Lattice parameter a and minimum direct gap of crystals of space group P3m1 that contain nitrogen

SIESTA calculations with WC supplied the lattice parameter a and minimum direct gap of the 14 crystals of space group P3m1 that contain nitrogen tabulated below.

```
crystal    a (Å)  minimum direct gap (eV)
GaAlN2      3.16                     2.84
AlBN2       2.86                     5.13
AlCuNF      3.12                     1.34
Sc2AlInN4   3.46                     1.78
ScCuNF      3.46                     1.42
GaAl3N4     3.14                     3.34
CuBiNF      3.41                     0.78
BeCdNCl     3.58                     0.57
ScAlN2      3.34                     3.28
Y2AlInN4    3.62                     1.18
AlGa5N6     3.19                     2.12
Al2BN3      2.94                     3.96
GaBPN       3.20                     0.46
Al2GaB3N6   2.86                     3.66
```

Of the crystals listed, AlBN2 has the largest minimum direct gap, 5.13 eV, and GaBPN the smallest, 0.46 eV. Crystals with a larger minimum direct gap tend to have a smaller lattice parameter a. Against the trend, ScAlN2 combines a larger minimum direct gap than AlCuNF (3.28 eV versus 1.34 eV) with a larger lattice parameter a (3.34 Å versus 3.12 Å). Also at odds with the tendency is Sc2AlInN4 relative to GaBPN. Its minimum direct gap (1.78 eV) is larger than that of GaBPN (0.46 eV), and still its lattice parameter a (3.46 Å) is larger than the value for GaBPN (3.20 Å). A mean minimum direct gap of 2.86 eV holds for the 10 crystals that contain aluminium. For the remaining crystals it is 0.81 eV.